We calculated the electron affinity, ionisation energy and band gap of 17 films with (001) faces with SCAN, using VASP 6.6.1, and collected the results in the table below. The geometries used here had been relaxed with r2SCAN first.

```
crystal      crystal structure                     film  electron affinity (eV)  ionisation energy (eV)  band gap (eV)
RbF(001)             rock salt                   14.4 Å                    0.36                     6.1            5.7
CaBr2(001)              rutile                    6.6 Å                    1.81                     6.5            4.7
SiGeO4(001)                 C2                   19.0 Å                    4.82                     8.4            3.6
ZrTiO4(001)               P2_1                   10.2 Å                    1.26                     4.2            3.0
GeO2(001)             P4_12_12                   18.0 Å                    5.68                     8.3            2.7
NaIO4(001)              I4_1/a                   14.7 Å                    6.14                     8.7            2.6
YbS(001)             rock salt                    8.5 Å                    2.64                     5.2            2.5
MgSe(001)            rock salt                    8.2 Å                    3.16                     5.6            2.5
MgC2(001)               I4/mmm                   16.9 Å                    4.66                     7.0            2.4
AgReO4(001)             I4_1/a                   11.3 Å                    5.18                     7.4            2.2
NaSbO2(001)               C2/c                    8.7 Å                    2.64                     4.8            2.2
MgGeO2(001)               Pnma                   10.1 Å                    3.59                     5.6            2.0
CaC2(001)               I4/mmm                   15.8 Å                    4.49                     6.4            1.9
AgCl(001)                    –  11 Å, Ag at the surface                    4.27                     5.8            1.5
PbSe(001)            rock salt                   15.4 Å                    3.71                     4.6            0.9
YN(001)              rock salt                   22.1 Å                    2.81                     3.4            0.6
PbO2(001)               rutile                    5.1 Å                    6.22                     6.7            0.4
```

Crystals with a larger electron affinity tend to have a higher ionisation energy as well. Compare PbSe(001) and RbF(001). The electron affinity is 3.71 eV for PbSe(001) and 0.36 eV for RbF(001), so PbSe(001) has the larger electron affinity. Still, its ionisation energy of 4.6 eV is lower than the 6.1 eV of RbF(001). The electron affinity is largest for PbO2(001) (6.22 eV) and smallest for RbF(001) (0.36 eV).